The band gaps in this table belong to 8 crystals of space group R3m that contain nitrogen and result from calculations with PBEsol in ABINIT. The structures come from an earlier relaxation with PBE, not with the method used here. Note the difference in origin: the calculations give the other values, while the formula gives the mean atomic mass.

| crystal | mean atomic mass (u) | band gap (eV) |
|---|---|---|
| Hf3N2 | 112.70 | 0.00 |
| In4AsP2N | 76.27 | 0.00 |
| Ga2PN | 46.11 | 0.00 |
| YAlN2 | 35.98 | 1.72 |
| Al4AsP2N | 32.35 | 0.00 |
| GaAlN2 | 31.18 | 2.49 |
| ScAlN2 | 24.99 | 2.91 |
| B2PN | 16.65 | 0.20 |

Split the table into the 4 crystals that contain phosphorus and the rest. The mean band gap is 0.05 eV in the first group and 1.78 eV in the second. In general, a higher mean atomic mass goes with a smaller band gap in this table. Compare GaAlN2 and B2PN: the mean atomic mass is 31.18 u for GaAlN2 and 16.65 u for B2PN, while the band gap is 2.49 eV and 0.20 eV. So GaAlN2 has the higher mean atomic mass but a larger band gap.